We calculated volume per atom and maximum atomic spin moment for 9 crystals of four elements with PBE+U, using VASP, and put the results in the table below.

| crystal | volume per atom (Å³) | max. spin moment of an atom (μB) |
|---|---|---|
| KNa7Co2O6 (C2/m) | 16.0 | 2.56 |
| Rb3ZnFe2F9 (P6_3/mmc) | 15.7 | 3.78 |
| RbGdTa2O7 (P4/mmm) | 15.5 | 6.84 |
| Ba3CoRhO6 (C2/c) | 15.5 | 2.63 |
| NaCoS2O8 (Pnnm) | 13.2 | 2.03 |
| Mn2FeAsO7 (Cm) | 12.8 | 4.25 |
| Sr4CaMn5O15 (P2/m) | 11.5 | 3.20 |
| V2Mn2Co2O9 (P-3c1) | 10.8 | 4.53 |
| Ca2NiB6O12 (R-3) | 10.4 | 1.81 |

The largest maximum atomic spin moment in the table belongs to RbGdTa2O7, at 6.84 μB, and the smallest to Ca2NiB6O12, at 1.81 μB. As far as this table goes, maximum atomic spin moment and volume per atom look unrelated.

One caveat: whether all of these crystals can be made is not something this kind of calculation shows, and some exist only on paper.